## Crystals that contain oxygen: band gaps

Using Quantum ESPRESSO and PBEsol, the band gaps were calculated for 8 crystals that contain oxygen. The results are tabulated below. The crystal structures used here had previously been relaxed with PBE. The mean atomic mass given in the table is derived from the composition alone.

```
crystal      structure  band gap (eV)  mean atomic mass (u)
VGaO4           Pmc2_1            1.4                    31
BaLiLaHf3O9       P3m1            3.5                    64
TiO2              Pbca            2.3                    27
LaZrTaO6          P312            4.1                    56
SrLaCoO4          Cmcm            0.0                    50
BaHf3O6         P4/mmm            0.0                    77
Re2MoO9           Cmmm            0.0                    51
Ti2NbVO8          C222            0.0                    31
```

Averaged over the 3 crystals that contain lanthanum, the band gap is 2.5 eV. The remaining crystals average 0.7 eV. No clear relation between the band gap and the mean atomic mass is apparent in this table.